**Calculated elastic constant C12, volume per atom and elastic constant C11 of crystals of space group Fm-3m**

For 9 crystals of space group Fm-3m, the elastic constant C12, volume per atom and elastic constant C11 were calculated with MACE-MPA-0 in MACE 0.3.16 and are given below.

```
crystal    C12 (GPa)  volume per atom (Å³)  C11 (GPa)
LaYSc2O6          75                 13.24        341
Li3Cd             16                 18.66         24
Cs2HfCl6           4                 34.88         11
Sr2MgOsO6         76                 12.70        215
BaSr3             11                 56.24         12
KScTi2O6          99                 11.52        349
Cs2HfI6            5                 48.28          9
Ni7Au            158                 11.82        257
Ti3Al            113                 16.23        135
```

A higher elastic constant C11 mostly goes with a smaller volume per atom. LaYSc2O6 has a higher elastic constant C11 than Sr2MgOsO6, 341 GPa against 215 GPa, but a larger volume per atom, 13.24 Å³ against 12.70 Å³. This runs against the trend.